MACE calculations at the MACE-MPA-0 level gave the longitudinal speed of sound, elastic constant C33 and density of the 10 crystals that contain aluminium listed here.

| crystal | structure | longitudinal speed of sound (km/s) | C33 (GPa) | density (g/cm³) |
|---|---|---|---|---|
| TiAlRh | P3m1 | 4.7 | 228 | 6.50 |
| AlIn2N3 | P-3m1 | 6.8 | 393 | 7.20 |
| Ba3AlO5 | I4/mcm | 4.1 | 102 | 5.41 |
| Al2CoRu | P4mm | 7.0 | 345 | 7.02 |
| AlGa3In4P8 | P3m1 | 5.4 | 134 | 4.13 |
| AlCuAg2 | P4/mmm | 4.2 | 114 | 8.16 |
| TiAlCu2 | P4/mmm | 5.8 | 200 | 6.13 |
| ScAl3Cu2O8 | R-3m | 7.6 | 310 | 4.39 |
| ThAl3 | P6_3/mmc | 5.0 | 164 | 6.18 |
| Al2O3 | R-3c | 10.5 | 437 | 3.88 |

The elastic constant C33 ranges from 102 GPa for Ba3AlO5 to 437 GPa for Al2O3. The longitudinal speed of sound tends to be higher where the elastic constant C33 is higher. TiAlRh runs against this: its elastic constant C33 is higher than that of AlGa3In4P8 (228 GPa against 134 GPa), but its longitudinal speed of sound is lower (4.7 km/s against 5.4 km/s).